We computed the band gaps of 8 crystals that contain aluminium with LDA in CP2K 2026.2. The values are listed below. The crystal structures used here had been relaxed beforehand with PBE. No calculation is needed for the mean atomic mass, which follows from the formula.

| crystal | structure | band gap (eV) | mean atomic mass (u) |
|---|---|---|---|
| ZnAlAg6 | P4/mmm | 0.0 | 92 |
| AlIn2P3 | P-3m1 | 0.0 | 58 |
| Mn2Al4NiAg | Pmmm | 0.0 | 48 |
| AlCo | R-3m | 0.0 | 43 |
| ScAlGa2N4 | P4mm | 0.8 | 33 |
| Al2CoO4 | spinel | 0.5 | 25 |
| Al2O3 | Pbcn | 5.2 | 20 |
| AlHO2 | Pnma | 5.4 | 15 |

If the table is split into the 3 crystals that contain oxygen and the others, the mean band gap is 3.7 eV for the first group and 0.2 eV for the second. Looking down the table, one sees that the band gap mostly runs opposite to the mean atomic mass: crystals with a higher mean atomic mass usually have a smaller band gap. A comparison of ScAlGa2N4 with Al2CoO4 runs against this tendency: ScAlGa2N4 has a higher mean atomic mass (33 u against 25 u), and yet its band gap, 0.8 eV, is larger than the 0.5 eV of Al2CoO4.